### Volumes per atom of crystals of space group R3

To get a feel for how such data can be read, we start from a table of 11 crystals of space group R3. Their volumes per atom were calculated with PET-OMAD-S in UPET 0.3.1. The mean atomic mass in the table is not a result of the calculations. It follows directly from the chemical formula.

```
crystal        volume per atom (Å³)  mean atomic mass (u)
Ru4Si3Ge                       13.2                    70
Sr3Ga3SiGe2H3                  18.4                    54
Ca2ZrHfS6                      23.0                    54
Mg2TiGeO6                      10.0                    27
Zn2SiSnO6                      10.2                    37
Ru4Si3Sn                       13.9                    76
Pd4SiGe3                       15.0                    84
AlGaO3                          9.1                    29
Fe3RuC4                         8.5                    40
Ru4Si3Pb                       14.4                    87
Zn2WGeO6                       11.9                    48
```

Reading down the column, we find that the volume per atom is largest for Ca2ZrHfS6, at 23.0 Å³, and smallest for Fe3RuC4, at 8.5 Å³. The volume per atom and the mean atomic mass generally go up together here: where the volume per atom is larger, the mean atomic mass is usually higher too.

We should not expect the rule to hold for every pair. For Ca2ZrHfS6 and Ru4Si3Pb, the volume per atom values are 23.0 Å³ and 14.4 Å³, so Ca2ZrHfS6 has the larger one, but the mean atomic mass values are 54 u and 87 u, and the mean atomic mass of Ca2ZrHfS6 is lower. It can also help to split the table into groups. The 4 crystals that contain oxygen have a mean volume per atom of 10.3 Å³, while the rest have a mean of 15.2 Å³. Going down a group of the periodic table, the volume per atom grows steadily in the series Ru4Si3Ge 13.2 Å³, Ru4Si3Sn 13.9 Å³, Ru4Si3Pb 14.4 Å³.